Band gaps of crystals of space group Pm

The table lists band gaps for 12 crystals of space group Pm, calculated with HSE06 in VASP. Before these calculations, all structures were relaxed with PBE. The mean atomic mass depends only on the formula of a crystal and is therefore not part of the calculated results.

\begin{tabular}{lrr}
\hline
crystal & mean atomic mass (u) & band gap (eV) \\
\hline
Si5GeN8 & 23.2 & 5.5 \\
ScAlGa2N4 & 33.4 & 3.8 \\
TiSnPb2O6 & 67.7 & 3.1 \\
TaV2SbO10 & 40.3 & 2.8 \\
Al8As7P & 48.2 & 2.1 \\
Al4SbAs2P & 51.3 & 1.4 \\
Ga8As7P & 69.6 & 1.2 \\
CsK3Ag2Bi2 & 110.5 & 1.1 \\
In3BN4 & 51.4 & 1.0 \\
GaInAsP & 72.6 & 0.9 \\
Si5Sn3 & 62.1 & 0.7 \\
In8As7P & 92.1 & 0.3 \\
\hline
\end{tabular}

In band gap, the table spans from In8As7P, at 0.3 eV, up to Si5GeN8, at 5.5 eV. As a rule, though not without exceptions, the mean atomic mass is lower for crystals whose band gap is larger. A departure from this pattern is seen for TiSnPb2O6 and Al4SbAs2P. Their band gaps are 3.1 eV and 1.4 eV, so TiSnPb2O6 has the larger band gap, but the mean atomic masses are 67.7 u and 51.3 u, so the mean atomic mass of TiSnPb2O6 is higher. The same kind of deviation appears for CsK3Ag2Bi2 and Si5Sn3. With 1.1 eV, CsK3Ag2Bi2 has the larger band gap of the two (against 0.7 eV for Si5Sn3), and yet its mean atomic mass of 110.5 u is higher than the value of 62.1 u for Si5Sn3.